Volume per atom, density and formation energy of crystals that contain indium

Listed here are 9 crystals that contain indium together with their volume per atom, density and formation energy, each obtained from a PET-OMAD-S calculation in UPET 0.3.1.

| crystal | structure | volume per atom (Å³) | density (g/cm³) | formation energy (eV/atom) |
|---|---|---|---|---|
| GaInSb2N4 | R3m | 15.321 | 6.559 | 0.403 |
| ZrHf2In3C6 | P2/m | 13.006 | 9.200 | 0.366 |
| GaInAs2 | R-3m | 20.581 | 6.745 | -0.050 |
| AlIn2Sb2As | Imm2 | 30.399 | 5.235 | -0.128 |
| In3AsP2 | Cm | 26.318 | 5.062 | -0.196 |
| InCuTe2 | I-42d | 29.747 | 6.051 | -0.213 |
| Ga3In3As2P4 | Cm | 23.620 | 4.847 | -0.264 |
| Ga4InP5 | Imm2 | 21.082 | 4.321 | -0.352 |
| AlInSe3 | R3c | 22.658 | 5.551 | -0.611 |

In general, the formation energy tends to be higher where the density is higher, though not in every case. Not every pair follows the pattern. For InCuTe2 and AlIn2Sb2As, the densities are 6.051 g/cm³ and 5.235 g/cm³, so InCuTe2 has the higher density, yet the formation energies are -0.213 eV/atom and -0.128 eV/atom, and the formation energy of InCuTe2 is the lower one. The tendency is broken again by AlInSe3 and In3AsP2. With 5.551 g/cm³, the density of AlInSe3 is higher than the 5.062 g/cm³ of In3AsP2, whereas its formation energy is lower, at -0.611 eV/atom compared with -0.196 eV/atom. GaInSb2N4 shows the highest formation energy in the table (0.403 eV/atom), while the lowest belongs to AlInSe3 (-0.611 eV/atom).